This brief covers 12 films with (001) faces. Their surface energy and mean nearest-neighbour distance, as listed in the table, were calculated with PET-OMAD-S in UPET 0.3.1.

| crystal | crystal structure | film | surface energy (J/m²) | mean nearest-neighbour distance (Å) |
|---|---|---|---|---|
| Sc2InN3(001) | Immm | 9.7 Å | 2.7 | 2.1393 |
| MoGe2(001) | I4/mmm | 12.3 Å | 1.6 | 2.6443 |
| Al4Ni3(001) | C2/m | 9.1 Å | 1.6 | 2.3641 |
| ScAu2(001) | I4/mmm | 17.6 Å | 1.6 | 2.8517 |
| Au(001) | fcc | 10.2 Å | 1.2 | 2.8646 |
| ZnGeO3(001) | Pnma | 5.0 Å | 1.1 | 1.8570 |
| PdPtAs4(001) | P2_1/c | 12.0 Å | 1.0 | 2.4399 |
| InN(001) | rock salt | 14.0 Å | 0.8 | 2.3116 |
| ZnO(001) | rock salt | 8.7 Å | 0.7 | 2.1164 |
| Bi2O3(001) | P-42_1c | 5.5 Å | 0.6 | 2.1183 |
| AlAs(001) | rock salt | 10.5 Å | 0.4 | 2.5457 |
| K3SbS4(001) | I-43m | 15.3 Å | 0.2 | 2.6429 |

Of all entries, the surface energy is highest for Sc2InN3(001), at 2.7 J/m², and lowest for K3SbS4(001), at 0.2 J/m². The mean nearest-neighbour distance and the surface energy of these crystals do not appear to be related in any systematic way. MoGe2(001) and K3SbS4(001) have nearly the same mean nearest-neighbour distance (2.6443 Å and 2.6429 Å) but clearly different values of surface energy (1.6 J/m² and 0.2 J/m²).